We calculated the density and mean nearest-neighbour distance of 10 crystals that contain tantalum with PBEsol as implemented in GPAW, and the values are collected in the table. Unlike the other columns, the mean atomic mass was derived from the chemical formula rather than from the calculations.

```
crystal             density (g/cm³)  mean nearest-neighbour distance (Å)  mean atomic mass (u)
Ba2LaTaO6 (R-3)                7.18                                2.179                    69
Ti2Ta2VN5 (P-6m2)              9.78                                2.137                    58
Ta6SnSb (Pm-3)                15.20                                2.695                   166
Ba2TaRuO6 (P4/mmm)             8.22                                2.150                    65
Ta4GaSe8 (F-43m)               8.55                                2.493                   110
TaV2C3 (P-62c)                 8.89                                2.142                    53
CsTaCl3 (P6_3/mmc)             5.29                                2.725                    84
Zr2TaSi9C12 (P31m)             4.53                                1.925                    32
TiTaGe (P-62m)                10.43                                2.589                   100
Ta3Nb3Pb2 (R32)               13.75                                2.727                   154
```

Among these crystals, the mean nearest-neighbour distance reached its maximum of 2.727 Å for Ta3Nb3Pb2 and its minimum of 1.925 Å for Zr2TaSi9C12. Crystals with a larger mean nearest-neighbour distance generally had a higher mean atomic mass, although the trend was not strict.

An exception was CsTaCl3, whose mean nearest-neighbour distance of 2.725 Å exceeded the 2.493 Å of Ta4GaSe8, while its mean atomic mass of 84 u was lower than the 110 u of Ta4GaSe8. The crystals CsTaCl3 and Ta3Nb3Pb2 had nearly the same mean nearest-neighbour distance (2.725 Å and 2.727 Å) but clearly different values of mean atomic mass (84 u and 154 u).

These calculations did not establish whether every crystal listed can be synthesised. Some are known only as hypothetical structures.